For 6 crystals of space group Cmm2, the table gives the minimum direct gaps as calculated with PBEsol0 in VASP. Before these calculations, the crystal structures had been relaxed with r2SCAN. Unlike the other columns, the mean atomic mass is taken from the formula. Calculations like these leave open whether all the crystals can be made. Some of them exist only on paper.

```
crystal       minimum direct gap (eV)  mean atomic mass (u)
Sc3Al3Ga2N8                      4.52                    29
V2MoO8                           3.24                    30
Nb2MoO8                          3.63                    37
Sc3Al3Ga2P8                      2.32                    38
Ta2MoO8                          3.48                    53
Sc3Al3Ga2As8                     2.04                    60
```

On the whole, the mean atomic mass is lower where the minimum direct gap is larger. One exception is Nb2MoO8 compared with V2MoO8: a larger minimum direct gap (3.63 eV against 3.24 eV), but a higher mean atomic mass (37 u against 30 u). With one element replaced by the next in its group, the minimum direct gap goes down each time: Sc3Al3Ga2N8 4.52 eV, Sc3Al3Ga2P8 2.32 eV, Sc3Al3Ga2As8 2.04 eV. Of all entries, Sc3Al3Ga2N8 has the largest minimum direct gap (4.52 eV) and Sc3Al3Ga2As8 the smallest minimum direct gap (2.04 eV).